### Table of density of states near the Fermi level, lattice parameter a, formation energy and density for crystals of space group Pmmm that contain silicon

This table covers 15 crystals of space group Pmmm that contain silicon. For each one it gives the density of states near the Fermi level, lattice parameter a, formation energy and density. We calculated these with PBE, using SIESTA 5.4.2.

```json
[
  {"crystal": "NbPtSi2", "DOS within 0.2 eV of the Fermi level (states/eV per atom)": 0.582, "a (Å)": 3.2691, "formation energy (eV/atom)": -0.4863, "density (g/cm³)": 9.60},
  {"crystal": "TiPtSi2", "DOS within 0.2 eV of the Fermi level (states/eV per atom)": 0.562, "a (Å)": 3.5351, "formation energy (eV/atom)": -0.5831, "density (g/cm³)": 8.57},
  {"crystal": "Ti3VSi4", "DOS within 0.2 eV of the Fermi level (states/eV per atom)": 0.643, "a (Å)": 3.5509, "formation energy (eV/atom)": -0.4752, "density (g/cm³)": 4.45},
  {"crystal": "ZrTi2VSi4", "DOS within 0.2 eV of the Fermi level (states/eV per atom)": 0.673, "a (Å)": 3.6332, "formation energy (eV/atom)": -0.4508, "density (g/cm³)": 4.77},
  {"crystal": "HfNb3Si4", "DOS within 0.2 eV of the Fermi level (states/eV per atom)": 0.475, "a (Å)": 3.6383, "formation energy (eV/atom)": -0.3710, "density (g/cm³)": 7.21},
  {"crystal": "Ti2SiGe", "DOS within 0.2 eV of the Fermi level (states/eV per atom)": 0.616, "a (Å)": 3.6812, "formation energy (eV/atom)": -0.4837, "density (g/cm³)": 5.22},
  {"crystal": "ZrTi2NbSi4", "DOS within 0.2 eV of the Fermi level (states/eV per atom)": 0.589, "a (Å)": 3.6835, "formation energy (eV/atom)": -0.4881, "density (g/cm³)": 5.10},
  {"crystal": "Hf2TaVSi4", "DOS within 0.2 eV of the Fermi level (states/eV per atom)": 0.533, "a (Å)": 3.6880, "formation energy (eV/atom)": -0.3202, "density (g/cm³)": 9.05},
  {"crystal": "Ti2TaPdSi4", "DOS within 0.2 eV of the Fermi level (states/eV per atom)": 0.716, "a (Å)": 3.6926, "formation energy (eV/atom)": -0.3856, "density (g/cm³)": 6.85},
  {"crystal": "ZrTi2TaSi4", "DOS within 0.2 eV of the Fermi level (states/eV per atom)": 0.596, "a (Å)": 3.6936, "formation energy (eV/atom)": -0.4541, "density (g/cm³)": 6.24},
  {"crystal": "Hf2NbVSi4", "DOS within 0.2 eV of the Fermi level (states/eV per atom)": 0.563, "a (Å)": 3.6968, "formation energy (eV/atom)": -0.3442, "density (g/cm³)": 7.90},
  {"crystal": "Ti2TaRuSi4", "DOS within 0.2 eV of the Fermi level (states/eV per atom)": 0.650, "a (Å)": 3.7096, "formation energy (eV/atom)": -0.4022, "density (g/cm³)": 6.90},
  {"crystal": "HfTi3Si4", "DOS within 0.2 eV of the Fermi level (states/eV per atom)": 0.551, "a (Å)": 3.7102, "formation energy (eV/atom)": -0.5057, "density (g/cm³)": 5.81},
  {"crystal": "Hf2TiVSi4", "DOS within 0.2 eV of the Fermi level (states/eV per atom)": 0.588, "a (Å)": 3.7143, "formation energy (eV/atom)": -0.3937, "density (g/cm³)": 7.44},
  {"crystal": "ZrTiSi2", "DOS within 0.2 eV of the Fermi level (states/eV per atom)": 0.533, "a (Å)": 3.7930, "formation energy (eV/atom)": -0.5290, "density (g/cm³)": 4.91}
]
```

ZrTiSi2 has the largest lattice parameter a in the table, at 3.7930 Å. NbPtSi2 has the smallest lattice parameter a, at 3.2691 Å. In this table, the density of states near the Fermi level and the lattice parameter a do not seem to be related. We can follow one element down its group: ZrTi2VSi4 3.6332 Å, ZrTi2NbSi4 3.6835 Å, ZrTi2TaSi4 3.6936 Å. The lattice parameter a grows from each crystal to the next. Volumes from PBE are usually a bit larger than measured. This makes the densities slightly too low.